## Young's modulus, mean nearest-neighbour distance and bulk modulus for a set of crystals that contain tin

For each of 11 crystals that contain tin, the table shows the Young's modulus, mean nearest-neighbour distance and bulk modulus. These figures were computed with MACE-MPA-0+D3(BJ), using MACE.

| crystal | Young's modulus (GPa) | mean nearest-neighbour distance (Å) | bulk modulus (GPa) |
|---|---|---|---|
| GeSn3Se3S5 (Pm) | 51.95 | 2.555 | 35 |
| HfSnSe2S2 (P2/m) | 54.62 | 2.599 | 36 |
| SiSn3S8 (C2/m) | 62.03 | 2.432 | 44 |
| ZnSn5O6 (Cm) | 44.70 | 2.138 | 46 |
| CaSn3Se2S2 (P4/mmm) | 55.68 | 2.930 | 56 |
| ZnSnAsP (Cc) | 78.74 | 2.430 | 75 |
| CdCu2SnO4 (C2/m) | 80.56 | 1.928 | 100 |
| HfSnO4 (Pmn2_1) | 244.14 | 2.079 | 200 |
| SiGeSn2O8 (Cmm2) | 301.47 | 1.878 | 213 |
| Si2GeSnO8 (P2/m) | 368.35 | 1.828 | 244 |
| Si3SnO8 (P2/m) | 410.34 | 1.820 | 264 |

Si3SnO8 has the highest Young's modulus in the table, 410.34 GPa. The lowest Young's modulus belongs to ZnSn5O6, at 44.70 GPa. Crystals with a higher bulk modulus tend to have a higher Young's modulus as well. Not every crystal fits. ZnSn5O6 has the higher bulk modulus (46 GPa, against 36 GPa for HfSnSe2S2) but the lower Young's modulus (44.70 GPa, against 54.62 GPa).